This table gathers calculated density and volume per atom for 16 crystals of space group Pm. The calculations were done in MACE 0.3.16 with MACE-MPA-0. The mean atomic mass simply follows from each formula and does not come from the calculations.

| crystal | density (g/cm³) | volume per atom (Å³) | mean atomic mass (u) |
|---|---|---|---|
| TaNb2AsO10 | 5.111 | 13.96 | 43.0 |
| Si5Ge5Pb2 | 5.131 | 24.76 | 76.5 |
| GaIn5Sb2As4 | 5.346 | 30.72 | 98.9 |
| CoNiPd2Ge4 | 8.641 | 14.92 | 77.6 |
| CrCo2NiB4 | 7.057 | 7.99 | 34.0 |
| GaInP2 | 4.301 | 23.79 | 61.6 |
| GeSn5N8 | 5.659 | 16.31 | 55.6 |
| CoNi3Ge4 | 8.040 | 13.57 | 65.7 |
| Si3Ge3Sn2 | 4.473 | 25.04 | 67.4 |
| Hf2TiGeO8 | 7.277 | 11.51 | 50.5 |
| ZrTi3Si4 | 4.630 | 15.56 | 43.4 |
| Pd2PtIrGe4 | 11.275 | 16.40 | 111.3 |
| Ba2Sc4ZrTiO12 | 4.950 | 13.18 | 39.3 |
| CoNi2AgGe4 | 8.056 | 14.81 | 71.8 |
| Zn2Cd2SeS3 | 4.594 | 23.98 | 66.3 |
| HfTiCr2N2 | 8.536 | 11.62 | 59.7 |

The volume per atom spans from 7.99 Å³ for CrCo2NiB4 to 30.72 Å³ for GaIn5Sb2As4. On the whole, the volume per atom goes up with the mean atomic mass: where the mean atomic mass is higher, the volume per atom tends to be larger too. The tendency does not hold everywhere. Compare CoNiPd2Ge4 and GaInP2: the mean atomic mass is 77.6 u for CoNiPd2Ge4 and 61.6 u for GaInP2, while the volume per atom is 14.92 Å³ for CoNiPd2Ge4 and 23.79 Å³ for GaInP2, so the volume per atom of CoNiPd2Ge4 is smaller. A similar exception appears for CoNi3Ge4 and ZrTi3Si4. Here the mean atomic mass of CoNi3Ge4 is higher, 65.7 u against 43.4 u for ZrTi3Si4, but the volume per atom of CoNi3Ge4 is smaller: 13.57 Å³ compared with 15.56 Å³. A similar mean atomic mass does not mean a similar volume per atom: CoNi3Ge4 has 65.7 u and Zn2Cd2SeS3 has 66.3 u, but their volumes per atom are 13.57 Å³ and 23.98 Å³. Averaged over the 4 crystals that contain cobalt, the volume per atom is 12.82 Å³. For the rest it is 18.90 Å³.